## Crystals of two elements: densities of states near the Fermi level

For 14 crystals of two elements I ran PBE calculations in FLEUR MaX-R8.1. The table gives the resulting densities of states near the Fermi level. Unlike the other columns, the mean atomic mass needs no calculation. The formula gives it.

| crystal | mean atomic mass (u) | DOS within 0.2 eV of the Fermi level (states/eV per atom) |
|---|---|---|
| PtSi (P2_13) | 112 | 0.23 |
| PtMo (Pmma) | 146 | 0.74 |
| ScNi5 (P6/mmm) | 56 | 1.10 |
| Ni3Pt (Cmmm) | 93 | 1.61 |
| ZnIn2 (I4/mcm) | 98 | 0.39 |
| ZnNi (P4/mmm) | 62 | 0.31 |
| LuH2 (fluorite) | 59 | 0.20 |
| Fe5Ni3 (Cmmm) | 57 | 0.81 |
| MgPb (P4/mmm) | 116 | 0.45 |
| Cd2Bi (P6_3/mmc) | 145 | 0.50 |
| Al3Ag (C2/m) | 47 | 0.37 |
| Li2In (Cmcm) | 43 | 0.29 |
| FeNi (R-3m) | 57 | 0.90 |
| ZrSi (Pnma) | 60 | 0.28 |

I find no clear relation between the density of states near the Fermi level and the mean atomic mass in this table.